## Crystals that contain barium: densities

The table below gives calculated densities for 13 crystals that contain barium, obtained with PBE+U as implemented in VASP 6.6.1. Please note that the mean atomic mass is fixed by the formula alone and is not one of the calculated quantities.

| crystal | mean atomic mass (u) | density (g/cm³) |
|---|---|---|
| BaZrAl2O6 (R32) | 37.9 | 5.65 |
| BaMgZrTiO6 (F-43m) | 39.7 | 4.90 |
| BaHfAl2O6 (R32) | 46.6 | 6.98 |
| BaTiSnPbO6 (F-43m) | 60.7 | 7.41 |
| BaPbO3 (cubic perovskite) | 78.5 | 7.91 |
| BaTiAl2O6 (R32) | 33.5 | 5.02 |
| BaZrTiSnO6 (F-43m) | 49.1 | 5.90 |
| BaTiO3 (cubic perovskite) | 46.6 | 5.83 |
| Ba2CaMoO6 (Fm-3m) | 50.7 | 5.51 |
| BaTi2SnO6 (P4/mmm) | 44.8 | 5.71 |
| BaMoO3 (cubic perovskite) | 56.3 | 6.89 |
| Ba2TiTaO6 (P4/mmm) | 59.9 | 7.22 |
| BaAl2SnO6 (R32) | 40.6 | 5.93 |

- On the whole, mean atomic mass and density rise together: where the mean atomic mass is higher, the density tends to be higher as well.
- The trend does not hold for Ba2CaMoO6 and BaAl2SnO6. Although Ba2CaMoO6 has the higher mean atomic mass of the two (50.7 u versus 40.6 u), its density of 5.51 g/cm³ is lower than that of BaAl2SnO6 (5.93 g/cm³).
- With 15.27 Å³ per atom against 11.37 Å³, Ba2CaMoO6 is the less dense crystal, even though its atoms are heavier than those of BaAl2SnO6.
- The 3 crystals that contain zirconium have a mean density of 5.48 g/cm³. For the remaining entries the mean is 6.44 g/cm³.
- BaPbO3 has the highest density of all entries, at 7.91 g/cm³. At the other end is BaMgZrTiO6, with 4.90 g/cm³.
- Along BaTiAl2O6 5.02 g/cm³, BaZrAl2O6 5.65 g/cm³, BaHfAl2O6 6.98 g/cm³, where one element is swapped for its heavier group neighbour at each step, the density rises steadily.